Below are 7 point defects in crystals that contain indium. Their gap between filled and empty levels and maximum atomic spin moment were computed at the PBE+D3(BJ) level with GPAW 26.7.0.

| crystal | crystal structure | defect | gap between filled and empty levels (eV) | max. spin moment of an atom (μB) |
|---|---|---|---|---|
| InBrO | Pmmn | 12.5% S | 0.342 | 0.45 |
| Ga3InSe2S2 | P3m1 | S-on-In antisite, cell of 32 atoms | 0.282 | 0.29 |
| GaInTe2 | P-6m2 | Fe-doped, cell of 32 atoms | 0.000 | 2.77 |
| Ga2In2Se3S | P3m1 | Co-doped, cell of 32 atoms | 0.000 | 1.65 |
| Ga3InSe3S | P3m1 | S-on-Ga antisite (next to 1 Ga and 3 Se), cell of 32 atoms | 0.073 | 0.19 |
| GaInS2 | P6_3mc | Co-doped, cell of 32 atoms | 0.092 | 1.63 |
| AlGaIn2Se3S | P3m1 | Fe-doped, cell of 32 atoms | 0.000 | 2.81 |

The maximum atomic spin moment and the gap between filled and empty levels are roughly opposed here. A larger maximum atomic spin moment generally comes with a smaller gap between filled and empty levels. An exception to the trend: InBrO with 12.5% S has a larger maximum atomic spin moment than the S-on-Ga antisite in Ga3InSe3S (0.45 μB against 0.19 μB), but a larger gap between filled and empty levels (0.342 eV against 0.073 eV). Look at the column for the maximum atomic spin moment. Its largest entry, 2.81 μB, is that of Fe-doped AlGaIn2Se3S. Its smallest entry, 0.19 μB, is that of the S-on-Ga antisite in Ga3InSe3S.